Calculations with SevenNet-0 in SevenNet provided the substitution energy, change in volume per atom and distance to the site's neighbours for the 7 chlorine-doped crystals in the following table.

| crystal | crystal structure | defect | substitution energy (eV) | change in volume (%) | mean distance to neighbours (Å) |
|---|---|---|---|---|---|
| ZnS | zinc blende | Cl-doped, cell of 32 atoms | 0.1 | 0.7 | 2.54 |
| Zn5Se2S3 | R3m | Cl-doped, cell of 30 atoms | 0.2 | 1.2 | 2.60 |
| KAuF4 | I4/mcm | Cl-doped, cell of 24 atoms | 1.4 | 4.1 | 2.25 |
| MgZn5O6 | P31m | Cl-doped, cell of 36 atoms | 1.9 | 3.5 | 2.40 |
| Zr2CN | R-3m | Cl-doped, cell of 28 atoms | 2.0 | 2.8 | 2.53 |
| KNaTa2O6 | P4/mmm | Cl-doped, cell of 40 atoms | 3.1 | 5.4 | 2.46 |
| TaAlO4 | C2/m | Cl-doped, cell of 36 atoms | 4.4 | 2.8 | 2.50 |

Where the change in volume per atom is larger, the distance to the site's neighbours is in most cases smaller. One case against the tendency: Cl-doped Zn5Se2S3, with a larger change in volume per atom than Cl-doped ZnS (1.2 % against 0.7 %), has a distance to the site's neighbours of 2.60 Å, which is larger than the 2.54 Å of Cl-doped ZnS. At 2.60 Å, the distance to the site's neighbours of Cl-doped Zn5Se2S3 is the largest in the table, while Cl-doped KAuF4 has the smallest, 2.25 Å. The defects are neutral, and their energies are for atoms exchanged with the pure elements.